The table below lists the bulk modulus, minimum optical phonon frequency and formation energy of 15 crystals that contain bismuth. All values were calculated with PBEsol using VASP 6.6.1.

```
crystal      structure  bulk modulus (GPa)  min. optical phonon at Γ (cm⁻¹)  formation energy (eV/atom)
Sc3BiO6             R3              156.99                            127.3                      -3.016
K2TaBiO6         Fm-3m              151.79                             76.9                      -1.966
Rb2NbBiO6        Fm-3m              142.41                            127.6                      -1.866
GaInBi2O6        P-6m2              148.35                             45.9                      -1.467
Rb2AgBiCl6       Fm-3m               30.28                            -51.2                      -1.333
CsBiS2            R-3m               41.24                             42.9                      -0.808
La2Bi           I4/mmm               53.06                             50.3                      -0.780
Na3BiSe4         I-43m               21.31                             32.0                      -0.610
NaLi5Bi2          P3m1               24.55                             37.2                      -0.510
CsZnBi          P4/nmm               15.73                             32.0                      -0.262
In2BiTe3         P-3m1               44.50                             51.2                      -0.246
Bi3SbTe4Se2         Cm               33.09                             34.4                      -0.244
Al4BiAs3          P3m1               62.02                             32.2                      -0.244
MgInBi          P4/nmm               34.55                             40.6                      -0.119
Al2GaBi2P         Imm2               51.96                             35.6                      -0.043
```

The minimum optical phonon frequency ranges from -51.2 cm⁻¹ for Rb2AgBiCl6 to 127.6 cm⁻¹ for Rb2NbBiO6. If we compare the bulk modulus with the minimum optical phonon frequency, we see a general tendency for a higher bulk modulus to come with a higher minimum optical phonon frequency. An exception is Al4BiAs3. Its bulk modulus (62.02 GPa) is higher than that of CsBiS2 (41.24 GPa), while its minimum optical phonon frequency (32.2 cm⁻¹) is lower than that of CsBiS2 (42.9 cm⁻¹). If we take the 4 crystals that contain oxygen, their mean minimum optical phonon frequency is 94.4 cm⁻¹. For the remaining crystals it is 30.7 cm⁻¹. The table gives the phonon frequencies of the structure. Negative values here are imaginary frequencies, which indicate that the structure is not stable in this arrangement. These results do not establish that each crystal can be made. A few of them exist only as entries on paper.